Calculations with PET-OMAD-S in UPET 0.3.1 gave the distance to the site's neighbours and change in volume per atom listed here. The table holds 10 point defects in crystals that contain nitrogen.

```
crystal,crystal structure,defect,mean distance to neighbours (Å),change in volume (%)
TaNbCN,Pmm2,"Ge-doped, cell of 32 atoms",2.41,3.68
Zr4C3N,R-3m,"P-doped, cell of 32 atoms",2.45,2.38
Ga2InN3,I-4m2,"Sn-doped, +2% biaxial strain in the (001) plane, cell of 30 atoms",2.09,1.63
HfTi3N4,P4/mmm,25% C,2.12,1.54
Ge3N4,P6_3/m,"Te-doped, cell of 28 atoms",2.12,1.30
Zr4TiCN4,Immm,25% O,2.31,0.38
Hf2CN,R-3m,"Zr-doped, cell of 28 atoms",2.30,0.26
CrMo3CN3,P3m1,"O-doped, cell of 32 atoms",2.22,0.17
YSc4N5,I4/mmm,20% O,2.33,-1.33
ScN,rock salt,6.25% Ti,2.15,-1.45
```

Change in volume per atom does not tell us much about distance to the site's neighbours here. There is no clear pattern. The largest change in volume per atom in the table belongs to Ge-doped TaNbCN. The smallest belongs to ScN with 6.25% Ti.